We calculated the maximum shift of a host atom and outward shift of the neighbours of 17 point defects in crystals that contain manganese with SevenNet-0, using SevenNet 0.13.0, and list them in the table.

```
crystal      crystal structure                                                                         defect  max. shift of a host atom (Å)  mean outward shift of neighbours (Å)
TaMnAl10                  P312                                     Al vacancy (site 4 of 5), cell of 35 atoms                          0.146                                 -0.02
Li2MnF4                   Cmmm                                                   Mn vacancy, cell of 27 atoms                          0.452                                  0.24
MnBe4Ru                 P6_3mc                                            Ru-on-Mn antisite, cell of 36 atoms                          0.038                                  0.00
MnGeP2Se6                    –                                      Ge-on-P antisite, sheet, cell of 30 atoms                          0.215                                  0.16
CaMn2Te3                 P-3m1                           Te vacancy (next to 3 Ca and 3 Mn), cell of 23 atoms                          0.261                                  0.17
Mn3NiF8                   P2/m                              Ni-on-Mn antisite (site 2 of 2), cell of 24 atoms                          0.080                                 -0.07
MnGeO3                     R-3                                                   Ge vacancy, cell of 39 atoms                          0.436                                  0.23
Mn2NiAuSb2                 R3m                                            Sb-on-Au antisite, cell of 24 atoms                          2.230                                  0.02
V2MnFeO7                    C2                                      O vacancy (site 2 of 4), cell of 32 atoms                          0.622                                  0.31
Mn3Co2Ni7                 P2/m                                     Ni vacancy (site 2 of 5), cell of 23 atoms                          0.107                                 -0.01
Mn2FeSi                Heusler                                            Mn-on-Si antisite, cell of 32 atoms                          0.030                                 -0.01
MnFeCo3Ni3                R-3m                                            Fe-on-Mn antisite, cell of 32 atoms                          0.017                                 -0.01
MnS                       R-3m                                                   Mn vacancy, cell of 27 atoms                          0.104                                  0.10
MnFe3F8                   Cmmm                                     Fe vacancy (site 1 of 2), cell of 23 atoms                          0.303                                  0.22
SrMn2As2                 P-3m1  As-on-Mn antisite, −1.6% biaxial strain in the (0001) plane, cell of 30 atoms                          0.350                                  0.09
MnInNi2                Heusler                                                   Mn vacancy, cell of 31 atoms                          0.107                                  0.09
Na4Li2MnCl8             I4/mmm                                            Na-on-Li antisite, cell of 30 atoms                          0.143                                  0.11
```

The maximum shift of a host atom ranges from 0.017 Å for the Fe-on-Mn antisite in MnFeCo3Ni3 up to 2.230 Å for the Sb-on-Au antisite in Mn2NiAuSb2. On the whole, the maximum shift of a host atom is larger where the outward shift of the neighbours is larger, although the rule is not strict.

Not every pair fits, however. Compared with the Sb-on-Au antisite in Mn2NiAuSb2, the Te vacancy in CaMn2Te3 has the larger outward shift of the neighbours, 0.17 Å against 0.02 Å, and still its maximum shift of a host atom of 0.261 Å is smaller than the 2.230 Å of the Sb-on-Au antisite in Mn2NiAuSb2. The Ru-on-Mn antisite in MnBe4Ru and the Al vacancy in TaMnAl10 also go against the tendency. With 0.00 Å for the Ru-on-Mn antisite in MnBe4Ru and -0.02 Å for the Al vacancy in TaMnAl10, the Ru-on-Mn antisite in MnBe4Ru has the larger outward shift of the neighbours, and yet its maximum shift of a host atom of 0.038 Å is smaller than that of the Al vacancy in TaMnAl10 at 0.146 Å.